Crystals of space group P2/m that contain selenium with their calculated density of states near the Fermi level and lattice parameter b

For each of 7 crystals of space group P2/m that contain selenium, the table shows the density of states near the Fermi level and lattice parameter b. These figures were computed with optB88-vdW, using SIESTA 5.4.2.

| crystal | DOS within 0.2 eV of the Fermi level (states/eV per atom) | b (Å) |
|---|---|---|
| PtWSe4 | 0.56 | 3.60 |
| ReSnSe4 | 0.59 | 3.72 |
| PtReSe4 | 0.67 | 3.53 |
| WSnSe2S2 | 0.39 | 3.50 |
| GeSeS | 0.17 | 3.60 |
| WSnSe4 | 0.34 | 3.66 |
| TiSnSe2S2 | 0.29 | 3.65 |

Knowing the lattice parameter b of a crystal here says little about its density of states near the Fermi level. At one end of the lattice parameter b column stands ReSnSe4 with 3.72 Å. At the other end stands WSnSe2S2 with 3.50 Å.